We compute the band gaps of 9 crystals of space group R3m that contain chlorine with HSE06@PBE, using GPAW 26.7.0, and collect the results in the table. The structures come from a prior relaxation with PBEsol. Unlike the other columns, the mean atomic mass depends only on the formula.

| crystal | mean atomic mass (u) | band gap (eV) |
|---|---|---|
| KClO3 | 24.51 | 6.76 |
| Ca2ClF3 | 28.77 | 7.53 |
| RbClO3 | 33.78 | 6.78 |
| CsClO3 | 43.27 | 6.87 |
| KSe3Cl | 62.29 | 1.67 |
| Rb2TeBr3Cl3 | 71.62 | 2.88 |
| RbLaAsCl | 83.69 | 2.61 |
| Cs2ZrI3Cl3 | 93.79 | 3.33 |
| Cs2Tl2I3Cl3 | 116.16 | 1.07 |

Where the band gap is larger, the mean atomic mass is usually lower. An exception is Cs2ZrI3Cl3, whose band gap of 3.33 eV is larger than that of KSe3Cl (1.67 eV), while its mean atomic mass, 93.79 u, is higher than that of KSe3Cl, 62.29 u. Splitting the table, we find a mean band gap of 6.80 eV for the 3 crystals that contain oxygen and of 3.18 eV for all others. In KClO3 6.76 eV, RbClO3 6.78 eV, CsClO3 6.87 eV, each step down the group raises the band gap. The band gap reaches its maximum for Ca2ClF3 (7.53 eV) and its minimum for Cs2Tl2I3Cl3 (1.07 eV).